This table holds calculated formation energy and minimum direct gap for 18 crystals of space group Cm that contain arsenic. The method is PBEsol, and the program is GPAW 26.7.0. The mean atomic mass is read off the formula. It is not an output of the calculations.

```
crystal	formation energy (eV/atom)	mean atomic mass (u)	minimum direct gap (eV)
B6Sb5As	0.309	62	1.06
Al3B3AsN5	-0.663	22	1.09
AlGa6SbAs6	-0.280	73	0.29
NaLiAs2Se4	-0.519	62	0.57
Sb2As2Te3S3	-0.091	87	0.46
Al5As4P	-0.458	47	1.79
Al2Ga5InAs8	-0.307	70	0.39
Mn2CuAsSe4	-0.127	71	0.27
Al4SbAs2P	-0.357	51	0.94
B2SbAs	0.222	55	0.57
Al5InAs3P3	-0.441	47	1.57
Al3In2Sb3As2	-0.181	83	0.42
Al2InAs2P	-0.383	58	1.26
AlGa4InAs6	-0.304	73	0.52
Al5As3P2	-0.486	42	1.71
Al2In4SbAs5	-0.236	84	0.15
Al3In3As2P4	-0.349	58	1.34
Al2Ga3As5	-0.355	64	0.96
```

The formation energy ranges from -0.663 eV/atom for Al3B3AsN5 up to 0.309 eV/atom for B6Sb5As. Crystals with a higher mean atomic mass mostly have a higher formation energy too. Compare Al2Ga5InAs8 and B2SbAs. The mean atomic mass of Al2Ga5InAs8 is higher, 70 u against 55 u, but its formation energy is lower: -0.307 eV/atom against 0.222 eV/atom. The 13 crystals that contain aluminium have a mean formation energy of -0.369 eV/atom. The others average -0.041 eV/atom.